### Calculated formation energy and band gap for crystals that contain tellurium

Calculations with r2SCAN, run in GPAW, gave the formation energy and band gap of 11 crystals that contain tellurium, which are listed in the table. The mean atomic mass was taken from the chemical formula and was not calculated.

| crystal | mean atomic mass (u) | formation energy (eV/atom) | band gap (eV) |
|---|---|---|---|
| Mg3TeSeS (P3m1) | 52 | -1.36 | 2.146 |
| Zn2BeTeS2 (Imm2) | 55 | -0.81 | 1.874 |
| Al2TeSe (P4/mmm) | 65 | 0.13 | 0.000 |
| Zn6Te4SeS (P3) | 84 | -0.66 | 1.270 |
| Mg7HgTe8 (Pm) | 87 | -0.95 | 1.824 |
| Zn5SnTe6 (P3m1) | 101 | -0.45 | 0.508 |
| Zn3HgTe4 (P3m1) | 113 | -0.46 | 0.890 |
| Cd4Hg2TeSe5 (P3m1) | 114 | -0.57 | 0.000 |
| Sn6Te5Se (P2/m) | 119 | -0.27 | 0.000 |
| Bi3As5Te6 (Pm) | 126 | -0.02 | 0.000 |
| IrTeSe (Cm) | 133 | -0.37 | 0.000 |

We compared the 3 crystals that contain sulfur with the rest: their mean band gap was 1.763 eV, compared with 0.403 eV for the others. On the whole, the band gap was smaller where the formation energy was higher, although the tendency was not strict. Against this tendency, Zn5SnTe6 had a higher formation energy than Cd4Hg2TeSe5 (-0.45 eV/atom against -0.57 eV/atom) but a band gap that was larger (0.508 eV against 0.000 eV).